## Crystals with the rutile structure: calculated lattice parameter a and band gap

Calculated lattice parameter a and band gap are given below for 11 crystals with the rutile structure. All values were obtained with RPBE using SIESTA.

| crystal | a (Å) | band gap (eV) |
|---|---|---|
| IrO2 | 4.555 | 0.0 |
| RhO2 | 4.562 | 0.0 |
| SnO2 | 4.911 | 0.0 |
| VF2 | 4.914 | 0.9 |
| NiF2 | 4.790 | 0.8 |
| TiO2 | 4.677 | 1.8 |
| CoF2 | 4.799 | 0.5 |
| Ti2N | 4.993 | 0.0 |
| RuO2 | 4.562 | 0.0 |
| SiO2 | 4.260 | 4.7 |
| GeO2 | 4.558 | 0.5 |

The lattice parameter a shows no obvious dependence on the band gap across the table. The 7 crystals that contain oxygen have a mean lattice parameter a of 4.584 Å. For the remainder the mean is 4.874 Å. The lattice parameter a ranges from 4.260 Å for SiO2 to 4.993 Å for Ti2N.